Calculated minimum direct gaps of crystals that contain boron

Calculations with optB88-vdW in CP2K provide the minimum direct gaps of 7 crystals that contain boron, which are set out in the table below. Unlike the other columns, the mean atomic mass is not calculated but simply follows from the formula of each crystal.

```
crystal   structure  mean atomic mass (u)  minimum direct gap (eV)
Ga2B3As5        R3m                 54.65                    0.273
GaBAs2        P-4m2                 57.59                    0.604
B2AsN         P-6m2                 27.64                    0.628
GaBPN         P-6m2                 31.38                    0.962
AlBN2          Cmm2                 16.45                    2.569
BP         wurtzite                 20.89                    2.907
AlBN2           R3m                 16.45                    4.239
```

Within this set, AlBN2 (R3m) has the largest minimum direct gap, at 4.239 eV, whereas Ga2B3As5 has the smallest minimum direct gap, at 0.273 eV. On the whole, crystals with a larger minimum direct gap tend to have a lower mean atomic mass, although the tendency is not without exceptions. An exception can be seen in GaBAs2 compared with Ga2B3As5, since GaBAs2 has a larger minimum direct gap (0.604 eV as opposed to 0.273 eV) but a higher mean atomic mass (57.59 u as opposed to 54.65 u). The mean minimum direct gap is 0.502 eV among the 3 crystals that contain arsenic and 2.669 eV among those that do not.